We calculated the Young's modulus, bulk modulus, maximum zone-centre phonon frequency without LO shift and elastic constant C13 of 9 crystals of space group P6_3/mmc with PBEsol in the unnamed plane-wave code. The results are collected in the table.

```
crystal    Young's modulus (GPa)  bulk modulus (GPa)  max. phonon at Γ, no LO shift (cm⁻¹)  C13 (GPa)
Ni3Pd                        189              217.33                                   279     151.99
NaIn2                         31               28.10                                   165      21.67
BaTiO3                       209              155.09                                   776      87.08
ThCd3                         54               78.20                                   150      56.50
CdWN2                        203              208.32                                   656      95.90
In3Co                         16               50.07                                   227      41.31
TiNb2AlC2                    330              201.66                                   670     130.95
MnNiSn                       129              129.72                                   248      53.98
Ti2SiN                       307              195.58                                   605     134.69
```

As a tendency, the elastic constant C13 is higher for the crystals with a higher bulk modulus. CdWN2 and Ti2SiN run against this tendency. The bulk modulus is 208.32 GPa for CdWN2 and 195.58 GPa for Ti2SiN, but the elastic constant C13 of CdWN2, 95.90 GPa, is lower than that of Ti2SiN, 134.69 GPa. The highest elastic constant C13 belongs to Ni3Pd (151.99 GPa). The lowest belongs to NaIn2 (21.67 GPa). The mean elastic constant C13 is 117.57 GPa for the 3 crystals that contain titanium and 70.23 GPa for all others.